Computed values of ionisation energy, electron affinity and minimum direct gap: sheets that contain tin

Calculations with r2SCAN in VASP gave the ionisation energy, electron affinity and minimum direct gap shown here for 8 sheets that contain tin. The calculations used structures previously relaxed with r2SCAN+rVV10.

| crystal | form | ionisation energy (eV) | electron affinity (eV) | minimum direct gap (eV) |
|---|---|---|---|---|
| GeSnBi4Te8 | 2 layers | 5.06 | 4.227 | 0.884 |
| GeSnS3 | single layer | 5.84 | 3.603 | 2.241 |
| SnSb2Te4 | single layer | 4.92 | 4.141 | 0.793 |
| GeSnSb4Te8 | single layer | 4.78 | 4.156 | 0.801 |
| SnSe | 2 layers | 4.61 | 3.446 | 1.472 |
| SnBiSbTe4 | 2 layers | 4.89 | 4.265 | 0.627 |
| SnO | 3 layers | 4.37 | 3.812 | 2.179 |
| SnTe | 3 layers | 4.27 | 3.622 | 0.811 |

Of all entries, GeSnS3 has the largest minimum direct gap, 2.241 eV, and SnBiSbTe4 the smallest minimum direct gap, 0.627 eV. Where the electron affinity is larger, the minimum direct gap is mostly smaller. The tendency does not hold in every case. Compare GeSnBi4Te8 and SnSb2Te4: the former has the larger electron affinity (4.227 eV against 4.141 eV), but its minimum direct gap is larger (0.884 eV against 0.793 eV). Among the 5 crystals that contain tellurium, the minimum direct gap averages 0.783 eV. The other crystals average 1.964 eV.